The table below collects the electron affinity, ionisation energy and band gap of 10 films with (11-20) faces, all of which were calculated at the LDA level with VASP. Structural relaxation preceded the calculations and was performed with PBEsol.

| crystal | crystal structure | film | electron affinity (eV) | ionisation energy (eV) | band gap (eV) |
|---|---|---|---|---|---|
| In2TeC(11-20) | R3m | 5.9 Å | 4.590 | 4.858 | 0.27 |
| Ge3TeSeS(11-20) | P3m1 | 7.9 Å | 4.295 | 4.961 | 0.67 |
| SrCdSnH2(11-20) | P3m1 | 7.1 Å | 3.948 | 4.616 | 0.67 |
| AgInTe2(11-20) | P3m1 | 9.1 Å | 4.515 | 5.344 | 0.83 |
| GaSb(11-20) | wurtzite | 8.6 Å | 4.123 | 4.972 | 0.85 |
| CdHgTeSe(11-20) | P3m1 | 8.9 Å | 4.685 | 5.621 | 0.94 |
| TlSbPBr(11-20) | R3m | 6.0 Å | 4.237 | 5.178 | 0.94 |
| ScGaN2(11-20) | P3m1 | 5.0 Å | 3.242 | 4.755 | 1.51 |
| GaAlN2(11-20) | P3m1 | 9.4 Å | 3.821 | 6.129 | 2.31 |
| Zn2SeS(11-20) | P3m1 | 5.8 Å | 3.832 | 6.266 | 2.43 |

At one end of the range of band gaps stands Zn2SeS(11-20) with 2.43 eV, at the other In2TeC(11-20) with 0.27 eV. The data suggest that the band gap is generally larger in crystals whose ionisation energy is higher.

One departure from the trend concerns AgInTe2(11-20) and ScGaN2(11-20). Although the ionisation energy of AgInTe2(11-20) is higher, at 5.344 eV compared with 4.755 eV, its band gap is smaller, 0.83 eV against 1.51 eV. The 4 crystals that contain tellurium have a mean band gap of 0.68 eV, compared with 1.45 eV for the remainder.